For 9 crystals that contain oxygen, the band gap, density, volume per atom and formation energy were calculated with PBE using VASP 6.6.1 and are given below.

| crystal | band gap (eV) | density (g/cm³) | volume per atom (Å³) | formation energy (eV/atom) |
|---|---|---|---|---|
| SrRuO3 (C2/m) | 0.0 | 6.0 | 13.142 | −1.7876 |
| Ba3HfNb2O9 (P4/mmm) | 0.0 | 7.1 | 14.329 | −3.0211 |
| Zn2SnO3 (P3m1) | 0.0 | 5.7 | 14.533 | −1.2184 |
| Na2NbZnO4 (P-6m2) | 0.0 | 3.9 | 14.375 | −1.8123 |
| BaMnO2 (R-3m) | 0.2 | 5.9 | 15.896 | −1.6634 |
| MgZn2Cd2O5 (C2/m) | 0.3 | 6.6 | 11.561 | −1.4075 |
| HfPbSO2 (P4/mmm) | 1.5 | 8.5 | 17.674 | −2.0196 |
| TaGaSn2O6 (P4/mmm) | 1.6 | 7.6 | 12.809 | −1.8271 |
| Ta2Pb4O9 (P-3m1) | 2.3 | 9.0 | 16.333 | −1.8929 |

In general, the band gap is larger where the density is higher. The tendency fails for Ba3HfNb2O9 and BaMnO2. Although Ba3HfNb2O9 has the higher density, 7.1 g/cm³ against 5.9 g/cm³, its band gap of 0.0 eV is smaller than the 0.2 eV of BaMnO2. Of the crystals in the table, 3 contain zinc. Their mean band gap is 0.1 eV, while the others average 0.9 eV. The calculations leave open whether all of these crystals can be made. Some of them have only been proposed on paper.